**Table of volume per atom and density for crystals of space group P6/mmm that contain oxygen**

Scope: 13 crystals of space group P6/mmm that contain oxygen. Quantities: volume per atom and density. Method: PBE, run in the unnamed plane-wave code.

```json
[
  {"crystal": "InO", "volume per atom (Å³)": 25.31, "density (g/cm³)": 4.291},
  {"crystal": "Bi3O", "volume per atom (Å³)": 28.34, "density (g/cm³)": 9.417},
  {"crystal": "ZrPb2O5", "volume per atom (Å³)": 18.11, "density (g/cm³)": 6.710},
  {"crystal": "TaO5", "volume per atom (Å³)": 15.62, "density (g/cm³)": 4.623},
  {"crystal": "MgSnO4", "volume per atom (Å³)": 21.50, "density (g/cm³)": 2.665},
  {"crystal": "La2Zr3O", "volume per atom (Å³)": 26.74, "density (g/cm³)": 5.873},
  {"crystal": "BaTiO3", "volume per atom (Å³)": 24.77, "density (g/cm³)": 3.127},
  {"crystal": "Al2W2O", "volume per atom (Å³)": 19.87, "density (g/cm³)": 7.316},
  {"crystal": "Al2SiO", "volume per atom (Å³)": 16.78, "density (g/cm³)": 2.426},
  {"crystal": "NaNb2O5", "volume per atom (Å³)": 18.76, "density (g/cm³)": 3.195},
  {"crystal": "BeRe2O3", "volume per atom (Å³)": 10.68, "density (g/cm³)": 11.130},
  {"crystal": "Zr2Ta3O2", "volume per atom (Å³)": 19.57, "density (g/cm³)": 9.181},
  {"crystal": "ZnBe2Te2O", "volume per atom (Å³)": 33.27, "density (g/cm³)": 2.949}
]
```

The volume per atom is largest for ZnBe2Te2O, at 33.27 Å³, and smallest for BeRe2O3, at 10.68 Å³. The volume per atom does not follow the density in any clear way here. Density (g/cm³) = 1.6605 × mean atomic mass (u) / volume per atom (Å³). As a rule, PBE volumes are slightly larger than measured, so the densities are slightly low.